### Ionisation energy, band gap and electron affinity for single layers

Each row is one of 7 single layers. The columns hold ionisation energy, band gap and electron affinity. The values come from PBEsol+D3 calculations run in PySCF. The structures used here come from an earlier relaxation with r2SCAN+D3(BJ).

| crystal | ionisation energy (eV) | band gap (eV) | electron affinity (eV) |
|---|---|---|---|
| SiH | 5.0 | 2.129 | 2.92 |
| BiSbTe3 | 5.2 | 0.688 | 4.46 |
| InTe | 5.4 | 1.463 | 3.96 |
| GaSe | 5.7 | 1.974 | 3.76 |
| Bi2Se3 | 5.9 | 0.822 | 5.09 |
| SiP | 6.0 | 1.796 | 4.21 |
| AlClO | 7.8 | 6.024 | 1.75 |

A larger electron affinity tends to go with a smaller band gap. Bi2Se3 and BiSbTe3 run against this tendency. The electron affinity of Bi2Se3 is larger, at 5.09 eV against 4.46 eV. Yet its band gap is larger, at 0.822 eV against 0.688 eV. The band gap ranges from 0.688 eV for BiSbTe3 to 6.024 eV for AlClO.